# Table of maximum atomic spin moments for crystals that contain chlorine

The table lists the maximum atomic spin moments of 9 crystals that contain chlorine, calculated with PBE in FLEUR MaX-R8.1. A prior rev-vdW-DF2 relaxation fixes the structures used here. The mean atomic mass column reflects the formula of each crystal, not a computed value.

| crystal | structure | max. spin moment of an atom (μB) | mean atomic mass (u) |
|---|---|---|---|
| TiCl3 | R-3 | 0.809 | 39 |
| CrFeCl4 | Cm | 3.520 | 42 |
| FeCl2 | P-3m1 | 3.522 | 42 |
| FeCl2 | CdI2 type | 3.534 | 42 |
| FeCl2 | R-3m | 3.546 | 42 |
| Cr2PCl | R3m | 3.842 | 43 |
| NiCl2 | R-3m | 1.476 | 43 |
| Mn2PCl | P4mm | 3.381 | 44 |
| MoSnCl4 | P2/m | 1.499 | 59 |

These results do not tie the mean atomic mass to the maximum atomic spin moment in any consistent way. Averaged over the 4 crystals that contain iron, the maximum atomic spin moment is 3.530 μB. The other crystals average 2.201 μB.

NiCl2 and MoSnCl4 agree closely in maximum atomic spin moment at 1.476 μB and 1.499 μB, but their mean atomic masses of 43 u and 59 u are clearly apart. Cr2PCl tops the table in maximum atomic spin moment with 3.842 μB. TiCl3 sits at the bottom with 0.809 μB.